# Computed ionisation energy, minimum direct gap and electron affinity for a set of films with (001) faces

Listed below are 13 films with (001) faces with their ionisation energy, minimum direct gap and electron affinity. All values were computed with SCAN using VASP. All structures had been relaxed with PBE before these calculations.

| crystal | crystal structure | film | ionisation energy (eV) | minimum direct gap (eV) | electron affinity (eV) |
|---|---|---|---|---|---|
| Cd2P3Cl(001) | C2/c | 11.3 Å | 5.338 | 0.3 | 5.1 |
| GeO2(001) | – | 7 Å, Ge at the surface | 7.506 | 0.8 | 6.7 |
| PbSe(001) | rock salt | 18.6 Å | 4.746 | 1.1 | 3.7 |
| KSbSe2(001) | P2/c | 18.8 Å | 5.092 | 1.2 | 3.9 |
| Mg2ZnO3(001) | Immm | 18.1 Å | 4.601 | 1.9 | 2.7 |
| Si(001) | diamond | 6.8 Å, H-capped | 5.540 | 2.0 | 3.6 |
| TaNO(001) | P2_1/c | 10.3 Å | 7.223 | 2.1 | 5.1 |
| TiO2(001) | Pbcn | 7.4 Å | 6.980 | 2.5 | 4.5 |
| Ga2Ge2O7(001) | C2/c | 13.9 Å | 7.756 | 3.1 | 4.6 |
| SiGeO4(001) | P2_1/c | 7.1 Å | 7.594 | 3.6 | 4.0 |
| SiO2(001) | – | 9 Å, O at the surface | 8.487 | 4.0 | 4.5 |
| ZrHfO4(001) | P2_1/c | 10.8 Å | 6.848 | 4.0 | 2.8 |
| CaWO4(001) | I4_1/a | 5.8 Å | 7.907 | 4.6 | 3.3 |

Of all entries, CaWO4(001) has the largest minimum direct gap, at 4.6 eV. Cd2P3Cl(001) has the smallest, at 0.3 eV. A higher ionisation energy generally goes with a larger minimum direct gap. An exception is GeO2(001). With a higher ionisation energy than Si(001) (7.506 eV and 5.540 eV), it has the smaller minimum direct gap (0.8 eV and 2.0 eV).